The table below lists the surface energy, band gap, electron affinity and mean nearest-neighbour distance of 7 films with (001) faces, all calculated with PBE+D3 in CP2K 2026.2.

```
crystal     crystal structure    film  surface energy (J/m²)  band gap (eV)  electron affinity (eV)  mean nearest-neighbour distance (Å)
TeO2(001)            P4_32_12   5.6 Å                   0.98            0.8                     5.5                                 1.96
SrCO3(001)               Pnma  12.7 Å                   0.76            3.8                     0.6                                 1.56
SnO2(001)              rutile   9.6 Å                   1.96            0.4                     6.2                                 2.03
AlNO4(001)               P2_1   7.9 Å                  -1.07            1.6                     6.6                                 1.40
GeO2(001)            P4_12_12   7.2 Å                   1.49            2.1                     5.8                                 1.73
CaSe(001)           rock salt  14.7 Å                   0.58            2.3                     2.5                                 2.94
KF(001)             rock salt  10.8 Å                   0.33            5.3                     0.6                                 2.69
```

Of the crystals listed, KF(001) has the largest band gap, 5.3 eV, and SnO2(001) the smallest, 0.4 eV. The band gap and the electron affinity run roughly against each other: a larger band gap usually comes with a smaller electron affinity. An exception is found in AlNO4(001) and TeO2(001), where the crystal with the larger band gap, AlNO4(001) (1.6 eV against 0.8 eV), has the larger electron affinity, 6.6 eV against 5.5 eV.